Band gaps across crystals of space group Imm2 that contain arsenic

For 12 crystals of space group Imm2 that contain arsenic we have calculated the band gaps with SCAN, and the runs were done in GPAW. The results are tabulated below. The crystal structures had been relaxed beforehand with PBE. The mean atomic mass is not a calculated result. It follows directly from the formula.

\begin{tabular}{lrr}
\hline
crystal & mean atomic mass (u) & band gap (eV) \\
\hline
GaIn2SbAs2 & 95 & 0.000 \\
TaNbAsP & 95 & 0.000 \\
Ga3Sb2As & 88 & 0.000 \\
AlGa2SbAs2 & 73 & 0.462 \\
AlGa2As3 & 65 & 1.019 \\
Al2Ga3As5 & 64 & 1.057 \\
AlGa2As2P & 58 & 1.303 \\
Ga3AsP2 & 58 & 1.459 \\
AlGa2As2N & 55 & 0.000 \\
Al2GaAs2P & 51 & 1.793 \\
Al2Ga3AsP4 & 46 & 1.681 \\
Al3As2P & 44 & 1.778 \\
\hline
\end{tabular}

Where the band gap is larger, the mean atomic mass is mostly lower, though not in every case. Compare AlGa2As3 and AlGa2As2N. Although AlGa2As3 has the larger band gap (1.019 eV, with 0.000 eV for AlGa2As2N), its mean atomic mass is higher, at 65 u against 55 u.